In this experiment the work function and density of states near the Fermi level of 9 films that contain rhodium were computed with PBE, and VASP 6.6.1 was used for all runs. The table collects the results. All calculations start from structures that were relaxed earlier with PBEsol.

| crystal | crystal structure | film | work function (eV) | DOS within 0.2 eV of the Fermi level (states/eV per atom) |
|---|---|---|---|---|
| Co2Rh3(0001) | – | 11 Å, Co at the surface | 4.7 | 1.641 |
| RhB(10-10) | NiAs type | 11.6 Å | 4.4 | 0.203 |
| RhTe2(100) | Pnnm | 10.8 Å | 4.6 | 0.800 |
| CoRh(100) | – | 8 Å, Co at the surface | 5.0 | 1.425 |
| Co2PtRh(001) | – | 9 Å, Rh at the surface | 4.9 | 1.179 |
| Al3Rh(11-20) | P-6m2 | 8.7 Å | 4.1 | 0.556 |
| RhGe(001) | P2_13 | 7.3 Å | 4.5 | 0.599 |
| RhO2(100) | rutile | 11.2 Å | 6.4 | 0.852 |
| YRh(110) | CsCl type | 4.8 Å | 3.4 | 0.570 |

In the density of states near the Fermi level column, the top value is found for Co2Rh3(0001) and the bottom value for RhB(10-10), 1.641 states/eV per atom and 0.203 states/eV per atom respectively. In most pairs of crystals, the one with the larger work function also has the higher density of states near the Fermi level. The work function of RhO2(100) is larger than that of Co2Rh3(0001), 6.4 eV compared with 4.7 eV, and still its density of states near the Fermi level is lower: 0.852 states/eV per atom for RhO2(100), 1.641 states/eV per atom for Co2Rh3(0001). Splitting the table into the 3 crystals that contain cobalt and the rest gives mean density of states near the Fermi level values of 1.415 states/eV per atom and 0.597 states/eV per atom.